**Effective electron mass, band gap and formation energy of crystals that contain germanium**

Calculations with PBE, carried out in CP2K 2026.2, yielded the effective electron mass, band gap and formation energy of the 12 crystals that contain germanium shown in the table.

| crystal | electron mass (mₑ) | band gap (eV) | formation energy (eV/atom) |
|---|---|---|---|
| Hg4GeSnSe8 (C2) | 0.1 | 0.35 | −0.253 |
| GeSnSe4 (I-4) | 0.3 | 1.42 | −0.267 |
| Mg4Si2GeSnN8 (P1) | 0.3 | 2.72 | −0.753 |
| In4GeO8 (C2/m) | 0.2 | 0.81 | −1.402 |
| TiGe2SnO6 (Pmm2) | 0.5 | 1.74 | −1.626 |
| SiGeSn2O8 (Pmmm) | 0.2 | 1.08 | −1.686 |
| TiGe2SnO8 (Cmmm) | 0.8 | 1.45 | −1.818 |
| ZrGe2SnO8 (Cmmm) | 0.3 | 1.25 | −1.872 |
| HfGe2SnO8 (Cm) | 0.3 | 1.99 | −1.924 |
| ZrGe2O6 (C222) | 0.9 | 3.93 | −2.040 |
| ZrGeO4 (P-42_1m) | 0.5 | 2.19 | −2.359 |
| Hf2Si4GeSnO16 (P-4m2) | 0.4 | 1.33 | −2.459 |

The band gap ranges from 0.35 eV for Hg4GeSnSe8 to 3.93 eV for ZrGe2O6. Crystals with a larger band gap tend to have a larger effective electron mass as well. The tendency is not followed by Mg4Si2GeSnN8 and TiGe2SnO8. Although the band gap of Mg4Si2GeSnN8 is larger (2.72 eV against 1.45 eV), its effective electron mass is smaller than that of TiGe2SnO8 (0.3 mₑ against 0.8 mₑ). Crystals that contain zirconium, 3 in number, average 2.46 eV in band gap, while the remaining crystals average 1.43 eV.